# Minimum direct gap and effective electron mass of crystals of three elements

Calculations with PBE+rVV10L, performed in VASP, provide the minimum direct gap and effective electron mass of the 13 crystals of three elements gathered in the following table. Before these calculations, the crystal structures had been relaxed with PBE. Unlike the other columns, the mean atomic mass is fixed by the formula and needs no calculation.

| crystal | mean atomic mass (u) | minimum direct gap (eV) | electron mass (mₑ) |
|---|---|---|---|
| Mn2AsCl (P-6m2) | 55 | 0.8 | 1.694 |
| CaTi2O5 (Pmmn) | 27 | 3.0 | 1.261 |
| Na2PbO2 (C2/c) | 57 | 1.9 | 0.780 |
| Sc3In2N5 (R-3m) | 43 | 1.8 | 0.619 |
| Li2PbO2 (C2/c) | 51 | 2.5 | 0.599 |
| La2MgO4 (I4/mmm) | 52 | 2.6 | 0.573 |
| ZnAl2S4 (spinel) | 35 | 2.5 | 0.426 |
| Mg6SeS5 (P3m1) | 32 | 2.6 | 0.244 |
| HfSnS4 (Imma) | 71 | 0.3 | 0.178 |
| Ge2SnN4 (P2_1/m) | 46 | 0.9 | 0.164 |
| Cd6SeS5 (P3m1) | 76 | 0.6 | 0.097 |
| Ga5InP6 (Cm) | 54 | 1.1 | 0.093 |
| Cd2SeS (P-4m2) | 84 | 0.7 | 0.075 |

In most cases, a crystal with a higher mean atomic mass than another has a smaller minimum direct gap. Among the departures from this tendency is Na2PbO2. Its mean atomic mass of 57 u exceeds the 46 u of Ge2SnN4, whereas its minimum direct gap (1.9 eV) is larger than the 0.9 eV found for Ge2SnN4.